### Values of volume per atom and net spin moment per atom for crystals that contain lithium

Calculations with PBE in VASP yield the volume per atom and net spin moment per atom of the 7 crystals that contain lithium in the table. The column of mean atomic mass is derived from the formula rather than calculated.

```
crystal	structure	mean atomic mass (u)	volume per atom (Å³)	net moment per atom (μB)
LiFe3Co3Si3Ge	R3m	46	11.8	0.5
LiNd2AgBi4	P-4m2	155	28.0	0.8
Li2MgCo	P-42m	24	15.4	0.0
Li2CoSn2	I4_1/amd	62	18.4	0.0
Li2VTe2	P-4m2	64	26.7	0.6
LiFePO4	I-4	23	12.4	0.6
LiNi6AsP3	P-6m2	48	12.2	0.0
```

As a tendency, crystals whose mean atomic mass is higher also have a larger volume per atom. An exception is LiFe3Co3Si3Ge: its mean atomic mass is higher than that of LiFePO4 (46 u against 23 u), yet its volume per atom is smaller (11.8 Å³ against 12.4 Å³). The volume per atom of LiNd2AgBi4, 28.0 Å³, is the largest in the table, and that of LiFe3Co3Si3Ge, 11.8 Å³, is the smallest. As PBE usually overestimates volumes slightly, the resulting densities are slightly too low.